Density of states near the Fermi level and work function of films that contain gold

The table below lists the density of states near the Fermi level and work function of 12 films that contain gold, all calculated with LDA in SIESTA. All crystal structures come from an earlier relaxation with r2SCAN.

| crystal | crystal structure | film | DOS within 0.2 eV of the Fermi level (states/eV per atom) | work function (eV) |
|---|---|---|---|---|
| Li2GaAu(110) | F-43m | 4.4 Å | 0.2 | 3.09 |
| MgGaAu2(10-10) | P6_3/mmc | 11.4 Å | 0.3 | 4.25 |
| Ga2InAu2(0001) | P6_3/mmc | 19.3 Å | 0.4 | 4.29 |
| InAu3Sb2(001) | I4/mmm | 8.6 Å | 0.4 | 4.88 |
| SrAuSi3(100) | I4mm | 6.6 Å | 0.5 | 3.92 |
| CuAuSn2(11-20) | P312 | 7.3 Å | 0.5 | 4.38 |
| CuAuSnBi(11-20) | P3m1 | 6.5 Å | 0.5 | 4.61 |
| BaAu2Sn2(100) | P4/nmm | 9.5 Å | 0.5 | 3.63 |
| ZrAu2(110) | I4/mmm | 7.5 Å | 0.7 | 4.49 |
| NiAuSn(001) | I4/mmm | 18.8 Å | 0.7 | 4.64 |
| Nb8Au(110) | I4/mmm | 13.7 Å | 1.2 | 4.29 |
| Zr5HfAgAu2(100) | Fmm2 | 9.2 Å | 1.2 | 3.38 |

Knowing the density of states near the Fermi level of a crystal in this table does not tell us much about its work function. Of all the crystals in the table, InAu3Sb2(001) has the largest work function (4.88 eV) and Li2GaAu(110) the smallest (3.09 eV).